**Crystals of space group C2 that contain copper: density, formation energy and lattice parameter a**

For 9 crystals of space group C2 that contain copper I give here the density, formation energy and lattice parameter a. The values come from my own calculations with SevenNet-0, run in SevenNet 0.13.0. The mean atomic mass in the table is not a result of the calculations. It follows directly from the formula.

| crystal | density (g/cm³) | mean atomic mass (u) | formation energy (eV/atom) | a (Å) |
|---|---|---|---|---|
| CuPt | 15.344 | 129.31 | −0.1485 | 9.3779 |
| CoNiCuRh | 9.748 | 71.02 | 0.0966 | 8.3793 |
| NiCu | 9.013 | 61.12 | 0.0210 | 8.6855 |
| CoCu | 8.895 | 61.24 | 0.1444 | 8.7441 |
| Ga2CuAgTe2Se2 | 5.566 | 90.50 | −0.3731 | 8.4903 |
| Al8Cu3Ir | 5.479 | 49.89 | −0.3480 | 7.8420 |
| Al8Cu3Pt | 5.474 | 50.13 | −0.3441 | 7.8686 |
| Al8Cu3Rh | 4.684 | 42.45 | −0.3527 | 7.7832 |
| Al8NiCu3 | 4.385 | 38.77 | −0.2637 | 7.5309 |

Where one crystal has a higher mean atomic mass than another, its density is usually higher too. The tendency does not hold for Ga2CuAgTe2Se2 and NiCu: with 90.50 u the mean atomic mass of Ga2CuAgTe2Se2 is higher than the 61.12 u of NiCu, while the density of Ga2CuAgTe2Se2, 5.566 g/cm³, is lower than that of NiCu, 9.013 g/cm³. The lower density of Ga2CuAgTe2Se2 comes from its larger volume per atom, 26.998 Å³ compared with 11.261 Å³ for NiCu, which outweighs the heavier atoms. The 4 crystals that contain aluminium have a mean density of 5.005 g/cm³. The others average 9.713 g/cm³.